### Summary of computed density, lattice parameter a and Fermi velocity for crystals with the half-Heusler structure

We calculated the density, lattice parameter a and Fermi velocity of 14 crystals with the half-Heusler structure with PBE as implemented in VASP 6.6.1, and the values are collected in the table.

| crystal | density (g/cm³) | a (Å) | mean Fermi velocity (×10⁵ m/s) |
|---|---|---|---|
| KInCu | 3.982 | 7.1316 | 6.155 |
| TiFeP | 5.428 | 5.4828 | 1.851 |
| VRuSi | 6.408 | 5.7151 | 2.240 |
| MgAlAu | 6.791 | 6.2386 | 10.076 |
| KInPt | 6.798 | 6.9865 | 4.547 |
| YCdPd | 6.871 | 6.6757 | 5.187 |
| YInPd | 6.892 | 6.6862 | 2.650 |
| MnCuSb | 7.072 | 6.0880 | 5.546 |
| CdAuSb | 9.630 | 6.6748 | 8.905 |
| TaNiSi | 9.767 | 5.6679 | 3.737 |
| MnPtAs | 9.946 | 6.0092 | 6.237 |
| MnPtSn | 10.230 | 6.2093 | 5.168 |
| YbPdBi | 10.553 | 6.7493 | 4.282 |
| ErPtBi | 12.181 | 6.7791 | 1.132 |

The Fermi velocity and the density did not show any consistent trend with respect to each other in this set. A mean density of 5.891 g/cm³ was found for the 3 crystals that contain indium, against 8.625 g/cm³ for the others. Among these crystals, the density reached its maximum of 12.181 g/cm³ for ErPtBi and its minimum of 3.982 g/cm³ for KInCu.